# Data set: volume per atom, formation energy and minimum direct gap of crystals of two elements

Included here are 6 crystals of two elements, each with its volume per atom, formation energy and minimum direct gap. The calculations were carried out in VASP at the PBE+D3(BJ) level.

```
crystal	volume per atom (Å³)	formation energy (eV/atom)	minimum direct gap (eV)
SnS2 (I4/m)	26.6	-0.41	0.21
ZnS (P6_3/mmc)	21.9	-0.60	1.61
NaS2 (I-42d)	21.4	-0.73	2.07
CuBr (P6_3/mmc)	21.2	-0.29	0.44
Tl4O3 (P2_1/m)	19.9	-0.67	0.88
Nb2O5 (Pmmn)	14.1	-2.67	2.95
```

Across the set, minimum direct gap ranges from 0.21 eV for SnS2 to 2.95 eV for Nb2O5. Sorting the table by formation energy shows that the minimum direct gap is mostly smaller where the formation energy is higher, though not in every case. The trend does not hold for ZnS and Tl4O3. Although ZnS has the higher formation energy of the two (-0.60 eV/atom versus -0.67 eV/atom), its minimum direct gap of 1.61 eV is larger than that of Tl4O3 (0.88 eV).